## Calculated Young's modulus, bulk modulus and volume per atom of crystals of space group Imm2

Using CP2K 2026.2 at the LDA level, we calculated the Young's modulus, bulk modulus and volume per atom of 10 crystals of space group Imm2. The table summarizes the results.

```
crystal    Young's modulus (GPa)  bulk modulus (GPa)  volume per atom (Å³)
Mg3Se2S                     47.2                52.0                  24.7
ZnCd2Se3                    55.0                60.7                  25.5
In3As2P                     77.2                63.1                  26.7
Ga3Sb2P                     99.6                64.7                  24.8
Si3GeSn2                   110.0                71.1                  23.9
Ga3As2P                    122.4                78.7                  21.3
Si2Ge3Sn                   128.4                74.7                  22.5
Si5Sn                      139.4                85.3                  21.4
Si5Ge                      157.7                93.2                  19.9
Si2Ge2SnC                  171.3                99.6                  18.3
```

A higher bulk modulus mostly goes with a smaller volume per atom. In3As2P departs from this trend: its bulk modulus of 63.1 GPa exceeds the 52.0 GPa of Mg3Se2S, yet its volume per atom of 26.7 Å³ is larger than the 24.7 Å³ of Mg3Se2S. Crystals that contain silicon, 5 in number, average 21.2 Å³ in volume per atom, while the rest average 24.6 Å³.